### Films with (001) faces compared by maximum atomic spin moment and work function

Calculations with PBEsol in SIESTA supplied the maximum atomic spin moment and work function shown for the 8 films with (001) faces in this table.

```
crystal       crystal structure    film  max. spin moment of an atom (μB)  work function (eV)
CoNi(001)                  Pmmn  17.1 Å                              1.91                3.96
Co2Si(001)                 Pnma   7.0 Å                              1.16                4.53
MoO2(001)              P4_2/mnm   6.3 Å                              0.00                4.49
CoCu(001)                  P2/m  14.2 Å                              1.65                5.03
MnSe2(001)                 Pa-3   8.7 Å                              3.20                4.71
Ni(001)                     fcc   5.2 Å                              0.75                4.62
Co4Ni(001)                 Immm  18.3 Å                              1.84                4.02
Fe2MoB4(001)               Immm  18.8 Å                              1.79                4.38
```

The work function and the maximum atomic spin moment show no clear relation in this table. No crystal here exceeds MnSe2(001) in maximum atomic spin moment, and none falls below MoO2(001), whose value of 0.00 μB compares with 3.20 μB for MnSe2(001).